# Memo on density of states near the Fermi level and volume per atom of crystals that contain nitrogen

The table below lists the density of states near the Fermi level and volume per atom of 11 crystals that contain nitrogen, which I calculated with PBE in Quantum ESPRESSO. The column with the mean atomic mass comes from the formula alone.

| crystal | structure | mean atomic mass (u) | DOS within 0.2 eV of the Fermi level (states/eV per atom) | volume per atom (Å³) |
|---|---|---|---|---|
| CrN | rock salt | 33.0 | 1.2 | 8.920 |
| NbV3N4 | Pm-3m | 37.7 | 0.9 | 9.342 |
| B2SbN | Cm | 39.3 | 0.3 | 12.798 |
| Nb2VCN2 | P-6m2 | 46.1 | 0.4 | 10.404 |
| TiNb3N4 | P-6m2 | 47.8 | 0.4 | 10.662 |
| TiNb3N4 | Pm-3m | 47.8 | 0.5 | 10.554 |
| Zr2NbN3 | P-3m1 | 52.9 | 0.4 | 11.646 |
| ZrMoN2 | P-3m1 | 53.8 | 0.3 | 11.148 |
| TiWN2 | R-3m | 64.9 | 0.5 | 9.894 |
| Ta2CN | P4/nmm | 97.0 | 0.4 | 10.999 |
| Ta2N | P-31m | 125.3 | 0.4 | 13.457 |

Sorting the table by volume per atom puts most crystals in roughly the reverse order by density of states near the Fermi level, so a larger volume per atom usually means a lower density of states near the Fermi level. Not every crystal fits. Compared with ZrMoN2, Ta2N has a larger volume per atom (13.457 Å³ versus 11.148 Å³) but a higher density of states near the Fermi level (0.4 states/eV per atom versus 0.3 states/eV per atom). No crystal in the table exceeds Ta2N in volume per atom (13.457 Å³), and none falls below CrN (8.920 Å³).